**Crystals that contain tellurium: net spin moment per atom, mean nearest-neighbour distance and density**

I calculated the net spin moment per atom, mean nearest-neighbour distance and density for 6 crystals that contain tellurium with PBE, using VASP 6.6.1, and put the results in the table below.

```
crystal      structure  net moment per atom (μB)  mean nearest-neighbour distance (Å)  density (g/cm³)
Mn3Zn2CdTe6       P312                       1.1                                 2.89             6.48
Nd2TeS2          P-3m1                       1.2                                 2.90             5.56
MnHg5Te4Se2         Cm                       0.4                                 2.71             7.10
MgMnTe2          P-3m1                       1.2                                 2.94             5.39
CrCdTe2            R3m                       1.0                                 2.75             5.24
CsVAs2Te7           C2                       0.2                                 2.77             4.32
```

The highest density here belongs to MnHg5Te4Se2, at 7.10 g/cm³. The lowest density belongs to CsVAs2Te7, at 4.32 g/cm³. Comparing the net spin moment per atom with the density across the table, there is no clear pattern. With PBE, volumes are usually a bit larger than measured ones, and densities correspondingly a bit low. Bear in mind that some of these crystals exist only on paper, and calculations like these don't show which ones can be made.